# Crystals that contain zirconium: longitudinal speed of sound and elastic constant C33

The table below collects the longitudinal speed of sound and elastic constant C33 of 11 crystals that contain zirconium, all of them calculated with PET-OMat-S in UPET.

```
crystal    structure  longitudinal speed of sound (km/s)  C33 (GPa)
ZrHfNbN3        P3m1                                6.57        364
Zr5HfO6          P-6                                6.22        318
Zr3N2            R3m                                5.95        317
ZrNiRuSi2      I-4m2                                6.36        294
CaZrCo10      P6/mmm                                4.91        257
ZrHf3          P-6m2                                3.87        198
Zr5Sn3      P6_3/mcm                                4.72        188
ZrTe       NiAs type                                4.86        177
ZrCuPb      P6_3/mmc                                3.95        126
Ba2ZrTe4      I4/mmm                                3.16         65
Li5Zr2          R-3m                                4.04         59
```

A tendency can be seen between the two properties, in that a higher longitudinal speed of sound usually comes with a higher elastic constant C33. The tendency does not hold everywhere. Compared with ZrHf3, ZrTe has the higher longitudinal speed of sound (4.86 km/s against 3.87 km/s) but an elastic constant C33 that is lower, 177 GPa against 198 GPa.